**Lattice parameter a, maximum atomic spin moment and formation energy across crystals of space group R3c that contain oxygen**

We calculate the lattice parameter a, maximum atomic spin moment and formation energy of 11 crystals of space group R3c that contain oxygen with PBE+U, using VASP, and collect the results in the table below. The calculations do not produce the mean atomic mass, which follows from the chemical formula.

| crystal | a (Å) | mean atomic mass (u) | max. spin moment of an atom (μB) | formation energy (eV/atom) |
|---|---|---|---|---|
| ZrMnO3 | 5.45 | 38.83 | 4.6 | -3.12 |
| Na2V3MnO8 | 6.04 | 27.27 | 4.6 | -2.32 |
| NbMnO3 | 5.38 | 39.17 | 4.6 | -2.50 |
| BiFeO3 | 5.62 | 62.56 | 4.2 | -1.68 |
| CaCo2B2O7 | 4.98 | 24.30 | 3.0 | -2.27 |
| CrCoO3 | 4.94 | 31.79 | 2.9 | -1.80 |
| CrSbO3 | 5.61 | 44.35 | 2.9 | -1.96 |
| VCrO3 | 5.10 | 30.19 | 2.9 | -2.44 |
| Na2V3CoO8 | 6.00 | 27.55 | 2.7 | -2.21 |
| TiVO3 | 5.15 | 29.36 | 2.5 | -2.98 |
| NiPbO3 | 5.44 | 62.78 | 1.8 | -1.29 |

Of all crystals listed, Na2V3MnO8 shows the largest lattice parameter a, at 6.04 Å, while CrCoO3 shows the smallest, at 4.94 Å. No consistent trend links the maximum atomic spin moment to the lattice parameter a among the crystals listed.